For 6 crystals with the bcc structure, the elastic constant C44, lattice parameter a and shear modulus were obtained from EAM calculations carried out with LAMMPS, and the results are collected in the following table.

```
crystal  C44 (GPa)  a (Å)  shear modulus (GPa)
Fe             117  2.866                80.37
Mo             113  3.150               123.67
W              161  3.165               158.51
Ti              77  3.292                30.45
Ta              82  3.303                68.18
Mg              30  3.595                19.22
```

A higher shear modulus is usually accompanied by a higher elastic constant C44 in this table. Not every crystal fits. Mo has a higher shear modulus than Fe (123.67 GPa against 80.37 GPa), but a lower elastic constant C44 (113 GPa against 117 GPa). At the upper end of the range of shear moduli stands W with 158.51 GPa, and at the lower end Mg with 19.22 GPa.